Calculated isotopically pure lattice thermal conductivity at 300 K and formation energy of crystals of three elements

In the table, 11 crystals of three elements are listed together with their isotopically pure lattice thermal conductivity at 300 K and formation energy, obtained from r2SCAN calculations performed in the unnamed code.

| crystal | lattice thermal conductivity at 300 K, single isotopes (W/(m K)) | formation energy (eV/atom) |
|---|---|---|
| ZnHgSe2 (Pmn2_1) | 1.2 | -0.536 |
| Zn3Te2Se (Imm2) | 12.1 | -0.644 |
| YCuS2 (Pnma) | 2.3 | -1.568 |
| Al5InAs6 (C222) | 30.3 | -0.587 |
| Al4GaN5 (I-4) | 107.3 | -1.418 |
| Mg2PN3 (Cmc2_1) | 28.2 | -1.125 |
| Al3Sb2As (Imm2) | 45.4 | -0.370 |
| Ga4Sb3As (Amm2) | 22.4 | -0.260 |
| CuInS2 (P3m1) | 4.9 | -0.576 |
| Si3Ge4Sn (R3m) | 43.7 | 0.066 |
| Al6As5P (P3m1) | 57.5 | -0.641 |

- No clear relation between formation energy and isotopically pure lattice thermal conductivity at 300 K is apparent in this table.
- For Zn3Te2Se and Al6As5P, the formation energies agree closely (-0.644 eV/atom and -0.641 eV/atom), while the isotopically pure lattice thermal conductivity at 300 K is 12.1 W/(m K) for the first and 57.5 W/(m K) for the second.
- The formation energies range from -1.568 eV/atom for YCuS2 to 0.066 eV/atom for Si3Ge4Sn.